Computed density and band gap for a set of crystals that contain zinc

Every value in the table below is a calculated one: SIESTA 5.4.2 was used with WC to obtain the density and band gap of 12 crystals that contain zinc.

```
crystal	structure	density (g/cm³)	band gap (eV)
K2MgZnF6	Fm-3m	3.6	5.87
Ca2Zn2S3O	Pmm2	3.8	1.64
Mg3ZnTe4	P-43m	4.2	2.06
Cu2ZnSnS4	I-4	4.6	0.19
Zn3BeO4	I-42m	5.4	1.73
MgZnCd2O4	Pm	5.6	0.55
Zn3MoN4	Pm	5.8	0.00
Zn3Sb2	Pn-3m	5.9	0.00
ZnAl3FeNi3	P4mm	6.7	0.00
ZnNiB	Pmn2_1	7.1	0.00
NbZn3	Cu3Au type	8.3	0.00
ZnNi	P4/mmm	8.9	0.00
```

Of all the crystals in the table, ZnNi has the highest density, at 8.9 g/cm³, and K2MgZnF6 the lowest density, at 3.6 g/cm³. Crystals with a higher density tend to have a smaller band gap, although the trend is not strict.

Mg3ZnTe4 and Ca2Zn2S3O are an example that does not fit. Although the density of Mg3ZnTe4 is higher (4.2 g/cm³, versus 3.8 g/cm³ for Ca2Zn2S3O), its band gap is larger (2.06 eV, versus 1.64 eV). Taking the mean density of the 3 crystals that contain nickel gives 7.6 g/cm³, and the same mean for all the others gives 5.2 g/cm³.